**Computed Young's modulus, mean nearest-neighbour distance and bulk modulus across a set of crystals that contain gadolinium**

All values of Young's modulus, mean nearest-neighbour distance and bulk modulus in this table come from MACE-MPA-0 calculations performed with MACE on 14 crystals that contain gadolinium.

| crystal | Young's modulus (GPa) | mean nearest-neighbour distance (Å) | bulk modulus (GPa) |
|---|---|---|---|
| GdY2N3 (P-3m1) | 279.05 | 2.4668 | 159.43 |
| GdYAl2O6 (R32) | 264.97 | 1.9817 | 192.54 |
| GdB6 (Pm-3m) | 200.84 | 1.8383 | 171.32 |
| CaGdCuO4 (I4mm) | 170.11 | 2.0527 | 151.70 |
| KGdCo2O6 (P4/mmm) | 169.13 | 2.0488 | 144.64 |
| GdCo3Ni2 (Cmmm) | 166.99 | 2.4654 | 156.16 |
| CeGdCuO4 (Cmcm) | 152.83 | 2.1766 | 146.35 |
| GdGa2InO6 (Cm) | 120.36 | 1.9700 | 110.41 |
| EuGd2O3 (Imm2) | 84.40 | 2.3043 | 77.60 |
| GdAuSb2 (P4/nmm) | 82.14 | 3.0364 | 70.66 |
| NaGdGa6 (P4/mmm) | 63.88 | 2.9870 | 45.58 |
| GdNi3B (Pm-3m) | 63.86 | 2.1861 | 131.99 |
| GdTlHg (P6_3/mmc) | 55.81 | 3.0949 | 47.24 |
| LaGd3S6 (P3m1) | 48.41 | 2.7877 | 65.40 |

At the upper end of the range of Young's modulus lies GdY2N3 with 279.05 GPa, and at the lower end LaGd3S6 with 48.41 GPa. In most cases, a higher Young's modulus goes together with a higher bulk modulus. Compared with GdNi3B, EuGd2O3 has a higher Young's modulus (84.40 GPa vs. 63.86 GPa) and still a lower bulk modulus (77.60 GPa vs. 131.99 GPa), contrary to the trend. For NaGdGa6 and GdNi3B, the Young's modulus is nearly identical (63.88 GPa and 63.86 GPa), whereas the bulk modulus differs markedly (45.58 GPa and 131.99 GPa).